We calculated the mean nearest-neighbour distance, formation energy and density for 10 crystals that contain bismuth using PBE+D3(BJ) in VASP 6.6.1, and the results are gathered in the table. The mean atomic mass in the table is taken from the formula, not from the calculations.

| crystal | mean atomic mass (u) | mean nearest-neighbour distance (Å) | formation energy (eV/atom) | density (g/cm³) |
|---|---|---|---|---|
| GaIn5Bi5Sb (Pmm2) | 150.9 | 3.086 | 0.0013 | 8.793 |
| BiI3 (R-3) | 147.4 | 3.089 | -0.7866 | 5.806 |
| InBi2Sb3Te9 (Cm) | 136.4 | 3.022 | -0.1791 | 7.096 |
| Bi4TeSe5 (C2/m) | 135.8 | 2.922 | -0.3487 | 7.749 |
| AuBiS2 (P3m1) | 117.5 | 2.586 | -0.0086 | 7.434 |
| ScBiTe2S (R3m) | 108.2 | 2.845 | -0.8767 | 6.546 |
| Bi2SbAsS4I4 (Pm) | 104.2 | 2.712 | -0.5355 | 5.994 |
| Bi2S3 (R-3m) | 102.8 | 2.777 | -0.4693 | 6.703 |
| NbBiAs2Cl2 (P-6m2) | 87.1 | 2.850 | -0.2124 | 6.691 |
| TaBiCl8 (P2) | 67.4 | 2.396 | -1.2766 | 3.822 |

At 3.089 Å, BiI3 tops the table in mean nearest-neighbour distance, while TaBiCl8 sits at the bottom with 2.396 Å. Crystals with a higher mean atomic mass tend to have a larger mean nearest-neighbour distance as well, though the trend has exceptions. Compare AuBiS2 with NbBiAs2Cl2. The mean atomic mass is 117.5 u for AuBiS2 and 87.1 u for NbBiAs2Cl2, so AuBiS2 has the higher mean atomic mass. Even so, its mean nearest-neighbour distance is smaller: 2.586 Å against 2.850 Å.